## Computed maximum zone-centre phonon frequency without LO shift and minimum direct gap, crystals that contain magnesium

The table below lists the maximum zone-centre phonon frequency without LO shift and minimum direct gap of 9 crystals that contain magnesium, which we calculate with BEEF-vdW in VASP. The formula gives the mean atomic mass, so no calculation enters it.

```
crystal      structure  max. phonon at Γ, no LO shift (cm⁻¹)  minimum direct gap (eV)  mean atomic mass (u)
MgSnPbTe3         P3m1                                188.79                    0.710                 122.2
MgSnPbS3          P3m1                                273.85                    0.783                  74.4
Mg2AlAgSe4       I-42m                                341.36                    1.899                  62.4
MgBeGe2As4         I-4                                462.23                    0.565                  59.8
Mg2Sc2Te2S3      P-3m1                                453.72                    1.999                  54.4
Mg2Al2Te2S3      P-3m1                                547.06                    2.853                  50.4
MgBeSi2As4         I-4                                464.22                    1.345                  48.6
Mg2NbAlO6        Fm-3m                                923.86                    1.674                  26.4
MgO          rock salt                                362.08                    4.644                  20.2
```

- Mg2NbAlO6 shows the highest maximum zone-centre phonon frequency without LO shift in the table, at 923.86 cm⁻¹, while MgSnPbTe3 has the lowest, at 188.79 cm⁻¹.
- The table shows a tendency for maximum zone-centre phonon frequency without LO shift to fall where mean atomic mass rises.
- One departure is seen for Mg2Al2Te2S3, whose mean atomic mass of 50.4 u is higher than the 20.2 u of MgO, while its maximum zone-centre phonon frequency without LO shift of 547.06 cm⁻¹ is higher than the 362.08 cm⁻¹ of MgO.
- A mean maximum zone-centre phonon frequency without LO shift of 604.09 cm⁻¹ holds for the 3 crystals that contain aluminium, against 367.48 cm⁻¹ for the remaining ones.